Longitudinal speed of sound, mean nearest-neighbour distance, Poisson's ratio and shear modulus for a set of crystals of two elements

Each row gives the calculated longitudinal speed of sound, mean nearest-neighbour distance, Poisson's ratio and shear modulus of one of 6 crystals of two elements (vdW-DF-cx+U, VASP 6.6.1).

```
crystal  structure  longitudinal speed of sound (km/s)  mean nearest-neighbour distance (Å)  Poisson's ratio  shear modulus (GPa)
VO2       fluorite                               8.885                                2.055             0.31               110.09
HfO2      fluorite                               6.244                                2.180             0.31               118.95
ZrO2      fluorite                               7.969                                2.199             0.31               108.83
FeAs2         Pnnm                               6.219                                2.352             0.17               117.17
CeO2      fluorite                               6.591                                2.362             0.32                81.70
OsAs2         Pnnm                               5.598                                2.452             0.22               123.98
```

OsAs2 has the largest mean nearest-neighbour distance in the table, 2.452 Å, and VO2 the smallest, 2.055 Å. Where the longitudinal speed of sound is higher, the mean nearest-neighbour distance tends to be smaller. ZrO2 goes against this: its longitudinal speed of sound is higher than that of HfO2 (7.969 km/s against 6.244 km/s), yet its mean nearest-neighbour distance is larger (2.199 Å against 2.180 Å).